# Summary: density, lattice parameter a and band gap of crystals of space group R-3m that contain chlorine

Using VASP with r2SCAN+rVV10, I calculated the density, lattice parameter a and band gap of 12 crystals of space group R-3m that contain chlorine, and these are the values. I list the mean atomic mass for reference. It comes from the formula, not from the calculations.

| crystal | mean atomic mass (u) | density (g/cm³) | a (Å) | band gap (eV) |
|---|---|---|---|---|
| SnPbCl4 | 77.95 | 4.40 | 4.322 | 2.46 |
| HfNCl | 75.98 | 7.52 | 3.557 | 2.48 |
| MoCl | 65.70 | 6.31 | 2.986 | 0.00 |
| ZrCl | 63.34 | 4.66 | 3.427 | 0.00 |
| YCl | 62.18 | 3.69 | 3.735 | 0.00 |
| CdCl2 | 61.10 | 4.12 | 3.839 | 4.06 |
| K2BrCl | 48.39 | 2.47 | 4.515 | 5.19 |
| LiAgCl2 | 46.43 | 4.12 | 3.708 | 3.06 |
| CoCl2 | 43.28 | 3.53 | 3.518 | 1.49 |
| FeCl2 | 42.25 | 3.41 | 3.498 | 0.00 |
| ScCl | 40.20 | 2.87 | 3.502 | 0.00 |
| MgCl2 | 31.74 | 2.40 | 3.614 | 6.38 |

Of all entries, K2BrCl shows the largest lattice parameter a, at 4.515 Å, while the smallest lattice parameter a belongs to MoCl, at 2.986 Å. Most crystals with a larger band gap also have a larger lattice parameter a. One exception is MgCl2: its band gap is larger than that of SnPbCl4 (6.38 eV against 2.46 eV), yet its lattice parameter a is smaller (3.614 Å against 4.322 Å).